For 13 crystals of two elements, we compute the volume per atom and density with PBE+TS, using VASP 6.6.1, and collect the results in the table below. The mean atomic mass does not come from the calculations. It follows directly from the chemical formula.

| crystal | structure | mean atomic mass (u) | volume per atom (Å³) | density (g/cm³) |
|---|---|---|---|---|
| WCl6 | R-3 | 57 | 28.12 | 3.3 |
| TiAl | CsCl type | 37 | 14.95 | 4.2 |
| Mg3Sb2 | P-3m1 | 63 | 25.27 | 4.2 |
| TiSi2 | Fddd | 35 | 13.54 | 4.3 |
| TiC | WC type | 30 | 10.34 | 4.8 |
| SnTe | rock salt | 123 | 31.78 | 6.4 |
| InTe | rock salt | 121 | 30.04 | 6.7 |
| TaS2 | CdI2 type | 82 | 18.61 | 7.3 |
| TaS2 | P6_3/mmc | 82 | 18.47 | 7.3 |
| HgTe | zinc blende | 164 | 35.16 | 7.8 |
| PtS2 | CdI2 type | 86 | 18.06 | 7.9 |
| PbSe | rock salt | 143 | 29.38 | 8.1 |
| HfC | rock salt | 95 | 12.03 | 13.1 |

The mean atomic mass and the volume per atom mostly rise together: a higher mean atomic mass usually comes with a larger volume per atom. HfC does not follow this trend. Its mean atomic mass is higher than that of WCl6 (95 u against 57 u), but its volume per atom is smaller (12.03 Å³ against 28.12 Å³). For the volume per atom, we find a mean of 32.33 Å³ among the 3 crystals that contain tellurium and a mean of 18.88 Å³ among the others. The largest volume per atom we find is that of HgTe, 35.16 Å³, and the smallest volume per atom is that of TiC, 10.34 Å³.